# Results for niobium-doped crystals: distance to the site's neighbours and change in volume per atom

Calculations with SevenNet-l3i5+D3(BJ) in SevenNet provide the distance to the site's neighbours and change in volume per atom of 9 niobium-doped crystals, which are set out in the table below.

<table>
<tr><th>crystal</th><th>crystal structure</th><th>defect</th><th>mean distance to neighbours (Å)</th><th>change in volume (%)</th></tr>
<tr><td>Hf2Se3S</td><td>P3m1</td><td>Nb-doped, cell of 24 atoms</td><td>2.5775</td><td>-2.108</td></tr>
<tr><td>HfSnSeS3</td><td>P3m1</td><td>Nb-doped, cell of 24 atoms</td><td>2.5665</td><td>-1.774</td></tr>
<tr><td>Sn2Se3S</td><td>P3m1</td><td>Nb-doped, cell of 24 atoms</td><td>2.6223</td><td>-1.726</td></tr>
<tr><td>PtSnS4</td><td>P2/m</td><td>Nb-doped, cell of 24 atoms</td><td>2.4732</td><td>-1.430</td></tr>
<tr><td>InSe</td><td>P6_3/mmc</td><td>Nb-doped, cell of 32 atoms</td><td>2.5216</td><td>-0.626</td></tr>
<tr><td>Mo2TeSe3</td><td>Pmn2_1</td><td>Nb-doped, cell of 24 atoms</td><td>2.6467</td><td>0.494</td></tr>
<tr><td>WMo3S8</td><td>Imm2</td><td>Nb-doped, cell of 24 atoms</td><td>2.4427</td><td>0.546</td></tr>
<tr><td>ZnS</td><td>P6_3mc</td><td>Nb-doped, cell of 32 atoms</td><td>2.4098</td><td>1.420</td></tr>
<tr><td>Ti2SiGeO8</td><td>Immm</td><td>Nb-doped, cell of 36 atoms</td><td>1.9969</td><td>1.554</td></tr>
</table>

In most cases, a crystal whose distance to the site's neighbours is larger than that of another has the smaller change in volume per atom of the two, though some pairs depart from this pattern. The comparison between Nb-doped Mo2TeSe3 and Nb-doped HfSnSeS3 does not fit this picture. The distance to the site's neighbours of Nb-doped Mo2TeSe3 is 2.6467 Å, larger than the 2.5665 Å of Nb-doped HfSnSeS3, but the change in volume per atom of Nb-doped Mo2TeSe3 is larger, at 0.494 % compared with -1.774 %. Although the distance to the site's neighbours of Nb-doped Sn2Se3S (2.6223 Å) is almost identical to that of Nb-doped Mo2TeSe3 (2.6467 Å), the two differ markedly in change in volume per atom, with -1.726 % against 0.494 %.